Below you will find Debye temperature, elastic constant C11, longitudinal speed of sound and density of 12 crystals of space group R-3m. The numbers come from PET-OMAD-S calculations run in UPET 0.3.1.

```
crystal  elastic Debye temperature (K)  C11 (GPa)  longitudinal speed of sound (km/s)  density (g/cm³)
TiMoN2                          624.27      440.7                                7.79             7.46
SiGe3S8                         421.36      122.3                                5.59             3.80
Ga6As                           240.77       79.0                                3.79             5.02
YAlN2                           624.76      346.6                                7.83             5.32
Rb4HgP2                         132.88       26.2                                2.58             3.70
Sr2PI                           214.28       59.5                                3.58             4.16
AlMoN2                          901.80      578.0                                9.36             6.98
NaSbTe2                         183.81       56.6                                3.12             5.34
YSc6N7                          840.87      402.8                                9.31             4.68
KN3                             185.51       21.9                                3.60             1.66
YTlSe2                          203.02       74.2                                3.30             6.74
MgGeN2                          819.41      459.7                                8.50             5.48
```

Sorting by density mostly sorts by elastic constant C11 as well: crystals with a higher density generally show a higher elastic constant C11. NaSbTe2 and SiGe3S8 are a case where it does not hold. NaSbTe2 has 5.34 g/cm³ for density and SiGe3S8 has 3.80 g/cm³, yet the elastic constant C11 of NaSbTe2 is lower, at 56.6 GPa against 122.3 GPa.

For YAlN2 and NaSbTe2 the density is almost equal (5.32 g/cm³ vs. 5.34 g/cm³), whereas the elastic constant C11 is clearly different (346.6 GPa vs. 56.6 GPa). For density, the range runs from 1.66 g/cm³ for KN3 up to 7.46 g/cm³ for TiMoN2.